Calculated surface energy and band gap for films with (11-20) faces

The table lists surface energy and band gap for 6 films with (11-20) faces. All values were calculated with optB88-vdW in SIESTA.

```
crystal	crystal structure	film	surface energy (J/m²)	band gap (eV)
CsSbF6(11-20)	R-3	11.3 Å	0.2	4.3
NaBiS2(11-20)	R-3m	4.1 Å	0.5	2.2
BaHfN2(11-20)	R3m	3.6 Å	0.8	1.0
Si3C(11-20)	P3m1	6.8 Å	0.9	0.2
MgPb3(11-20)	P-6m2	5.3 Å	0.5	0.0
NiCu(11-20)	R-3m	6.2 Å	2.5	0.0
```

NiCu(11-20) has the highest surface energy in the table, 2.5 J/m². CsSbF6(11-20) has the lowest surface energy, 0.2 J/m². Where the band gap is larger, the surface energy is mostly lower. One exception is BaHfN2(11-20). Its band gap is larger than that of MgPb3(11-20), 1.0 eV against 0.0 eV. Yet its surface energy is higher, 0.8 J/m² against 0.5 J/m².